### Computed formation energy, density and minimum direct gap for crystals that contain silver

The table covers 7 crystals that contain silver. Their formation energy, density and minimum direct gap were obtained from calculations with PBEsol in Quantum ESPRESSO 7.5.

| crystal | formation energy (eV/atom) | density (g/cm³) | minimum direct gap (eV) |
|---|---|---|---|
| AgAuS (Cmcm) | 0.0576 | 9.43 | 0.337 |
| Li2AgN (P4/mmm) | −0.1373 | 3.61 | 0.787 |
| GaInAg2O4 (P-3m1) | −1.1349 | 7.29 | 1.241 |
| AlAgS2 (R3m) | −0.7192 | 4.59 | 1.726 |
| Ti2Ag5F13 (C2/m) | −2.1319 | 5.46 | 1.771 |
| LaAgF4 (R-3m) | −2.9866 | 5.57 | 2.359 |
| Al2CuAgCl8 (P-4) | −1.2084 | 2.68 | 2.483 |

Of all entries, the formation energy is highest for AgAuS, at 0.0576 eV/atom, and lowest for LaAgF4, at −2.9866 eV/atom. Across the table, the formation energy largely falls as the minimum direct gap rises. The trend does not hold for AlAgS2 compared with GaInAg2O4. With a minimum direct gap of 1.726 eV against 1.241 eV, AlAgS2 still has the higher formation energy, −0.7192 eV/atom against −1.1349 eV/atom.